Computed formation energy, density and volume per atom for selected crystals that contain cadmium

We calculated the formation energy, density and volume per atom for 13 crystals that contain cadmium with PBEsol in the unnamed code. The results are given in the table. Only the mean atomic mass was independent of the calculations, being fixed by the formula of each crystal.

| crystal | structure | mean atomic mass (u) | formation energy (eV/atom) | density (g/cm³) | volume per atom (Å³) |
|---|---|---|---|---|---|
| CdCu2SiS4 | Aem2 | 49.48 | -0.437 | 4.34 | 18.946 |
| MgCd2Se2S | Cmc2_1 | 73.19 | -0.829 | 4.64 | 26.184 |
| ZnCd3S4 | P-43m | 66.36 | -0.681 | 4.75 | 23.205 |
| MgCd2Te3 | Pm | 105.32 | -0.526 | 5.16 | 33.905 |
| Mg2Cd2HgSe5 | C2 | 86.89 | -0.748 | 5.26 | 27.427 |
| Cd2SiGeAs4 | I-4 | 78.15 | -0.078 | 5.34 | 24.297 |
| Zn2CdHgS4 | Pm | 71.50 | -0.593 | 5.40 | 21.977 |
| Cd5Te2SeS2 | R3m | 96.03 | -0.484 | 5.50 | 28.984 |
| Ca2Cd3As3 | P4mm | 80.27 | -0.425 | 6.03 | 22.122 |
| AlGa2Cd3Bi3Te3 | Cm | 126.12 | -0.142 | 6.36 | 32.917 |
| SrCd4 | I4/mmm | 107.45 | -0.243 | 6.93 | 25.764 |
| Cd4PbSe5 | C2/m | 105.17 | -0.499 | 7.48 | 23.346 |
| CdHgO2 | P3m1 | 86.25 | -0.617 | 8.55 | 16.754 |

The volume per atom was largest for MgCd2Te3 and smallest for CdHgO2, with values of 33.905 Å³ and 16.754 Å³. As a rule, though not without exceptions, the crystals with the higher mean atomic mass were also those with the larger volume per atom.

For CdHgO2 compared with ZnCd3S4, the tendency was reversed. The mean atomic mass was 86.25 u against 66.36 u, while the volume per atom was 16.754 Å³ against 23.205 Å³, so CdHgO2 had the higher mean atomic mass and still the smaller volume per atom. Nearly equal mean atomic masses did not mean similar volumes per atom: MgCd2Te3 and Cd4PbSe5, at 105.32 u and 105.17 u, had volumes per atom of 33.905 Å³ and 23.346 Å³. Averaged over the 3 crystals that contain tellurium, the volume per atom was 31.935 Å³. The remaining crystals averaged 23.002 Å³.